# Calculated mean nearest-neighbour distance and density of states near the Fermi level of films that contain titanium

Listed below are the mean nearest-neighbour distance and density of states near the Fermi level of 9 films that contain titanium. All values were calculated with PBE in Quantum ESPRESSO 7.5.

```
crystal,crystal structure,film,mean nearest-neighbour distance (Å),DOS within 0.2 eV of the Fermi level (states/eV per atom)
TiBeB(11-20),P-6m2,8.2 Å,2.012,0.571
Ti6CN5(010),C2/m,4.5 Å,2.068,0.420
Zr2TiNbN4(010),C2/m,4.7 Å,2.139,0.591
TiNb3C2(10-10),–,"11 Å, Ti at the surface",2.151,0.663
ZrTiN2(110),P4/mmm,6.7 Å,2.152,0.441
TiTaAlC(11-20),R3m,9.2 Å,2.272,0.513
Ti2Fe3Co5(010),–,"10 Å, Ti at the surface",2.428,0.981
TiCu(001),P4/nmm,17.8 Å,2.597,0.960
Zr2Ti9Sn(0001),–,"7 Å, Zr at the surface",2.866,1.920
```

- Among these crystals, Zr2Ti9Sn(0001) has the highest density of states near the Fermi level, at 1.920 states/eV per atom, and Ti6CN5(010) the lowest density of states near the Fermi level, at 0.420 states/eV per atom.
- As a tendency, a higher density of states near the Fermi level is found together with a larger mean nearest-neighbour distance.
- Against this tendency, ZrTiN2(110) has a larger mean nearest-neighbour distance than TiBeB(11-20) (2.152 Å and 2.012 Å) and still a lower density of states near the Fermi level (0.441 states/eV per atom and 0.571 states/eV per atom).